### Calculation results for crystals that contain selenium, minimum optical phonon frequency and Debye temperature

UPET 0.3.1 was used with PET-OMat-S+D3(BJ) to calculate the minimum optical phonon frequency and Debye temperature of 10 crystals that contain selenium. The table gives the results.

```json
[
  {"crystal": "Zn3BeSeS3 (R3m)", "min. optical phonon at Γ (cm⁻¹)": 82.04, "elastic Debye temperature (K)": 372},
  {"crystal": "MgZn4Se4S (R3m)", "min. optical phonon at Γ (cm⁻¹)": 33.13, "elastic Debye temperature (K)": 271},
  {"crystal": "Zn2TeSe (I-42d)", "min. optical phonon at Γ (cm⁻¹)": 54.53, "elastic Debye temperature (K)": 236},
  {"crystal": "La2Se2S (P-6m2)", "min. optical phonon at Γ (cm⁻¹)": -58.48, "elastic Debye temperature (K)": 163},
  {"crystal": "Zn2SeS (P-4m2)", "min. optical phonon at Γ (cm⁻¹)": 75.46, "elastic Debye temperature (K)": 306},
  {"crystal": "Zn4Te2SeS (Pm)", "min. optical phonon at Γ (cm⁻¹)": 24.43, "elastic Debye temperature (K)": 236},
  {"crystal": "MgZn3Hg2Se6 (P31m)", "min. optical phonon at Γ (cm⁻¹)": 29.68, "elastic Debye temperature (K)": 203},
  {"crystal": "Ca6SeS5 (P-62m)", "min. optical phonon at Γ (cm⁻¹)": 123.86, "elastic Debye temperature (K)": 420},
  {"crystal": "Cd4TeSe2S (Pm)", "min. optical phonon at Γ (cm⁻¹)": 26.00, "elastic Debye temperature (K)": 175},
  {"crystal": "ZnCdSe2 (P3m1)", "min. optical phonon at Γ (cm⁻¹)": 39.04, "elastic Debye temperature (K)": 210}
]
```

Where the minimum optical phonon frequency is higher, the Debye temperature is mostly higher too. MgZn3Hg2Se6 and Zn4Te2SeS break the tendency. With 29.68 cm⁻¹, the minimum optical phonon frequency of MgZn3Hg2Se6 is higher than the 24.43 cm⁻¹ of Zn4Te2SeS. Its Debye temperature, 203 K, is lower than the 236 K of Zn4Te2SeS. For Ca6SeS5, the Debye temperature is 420 K. No other crystal here reaches that. At the other end stands La2Se2S, with 163 K. In the table, negative phonon frequencies stand for imaginary ones. An imaginary frequency means the structure is not stable in this form. Calculations of this kind do not show whether all these crystals can be made. Some exist only on paper.